This table covers 11 antimony-doped crystals. Their distance to the site's neighbours, maximum gap near the Fermi level, change in volume per atom and substitution energy were calculated in the unnamed code at the r2SCAN+D3(BJ) level.

```
crystal    crystal structure                      defect  mean distance to neighbours (Å)  max. gap near the Fermi level (eV)  change in volume (%)  substitution energy (eV)
MgRhF6                   R-3  Sb-doped, cell of 32 atoms                            1.888                                2.14                   1.1                      -4.7
SiGeSn2O8               Imm2  Sb-doped, cell of 48 atoms                            1.998                                2.31                   1.1                       2.5
CuCSN                    R3m  Sb-doped, cell of 32 atoms                            2.081                                1.70                   3.6                       2.0
Zn2PN3                Cmc2_1  Sb-doped, cell of 36 atoms                            2.302                                1.79                   6.7                       6.1
SiS2                  P2_1/c  Sb-doped, cell of 36 atoms                            2.481                                1.73                   3.1                       2.7
AlGa3P4                P-4m2  Sb-doped, cell of 32 atoms                            2.544                                1.55                   2.2                       1.2
MoSeS                  P-6m2  Sb-doped, cell of 24 atoms                            2.548                                0.36                   4.0                       4.9
GaS                     R-3m  Sb-doped, cell of 52 atoms                            2.555                                1.68                   1.3                       2.8
Se                    P3_121  Sb-doped, cell of 27 atoms                            2.624                                0.36                  -1.7                       0.2
Bi2Te2S                 R-3m  Sb-doped, cell of 35 atoms                            2.990                                0.59                  -0.4                       0.4
KNaSe           half-Heusler  Sb-doped, cell of 24 atoms                            3.292                                1.46                   3.4                       3.3
```

On the whole, entries whose distance to the site's neighbours is larger show a smaller maximum gap near the Fermi level. Compare Sb-doped KNaSe and Sb-doped MoSeS: Sb-doped KNaSe has the larger distance to the site's neighbours, 3.292 Å against 2.548 Å, yet its maximum gap near the Fermi level of 1.46 eV is larger than the 0.36 eV found for Sb-doped MoSeS. Sb-doped AlGa3P4 and Sb-doped MoSeS have nearly the same distance to the site's neighbours (2.544 Å and 2.548 Å) but clearly different maximum gaps near the Fermi level (1.55 eV and 0.36 eV). For the 3 crystals that contain selenium, the mean maximum gap near the Fermi level is 0.73 eV, compared with 1.69 eV for all other entries.

The defects are neutral, and their energies are for atoms exchanged with the pure elements.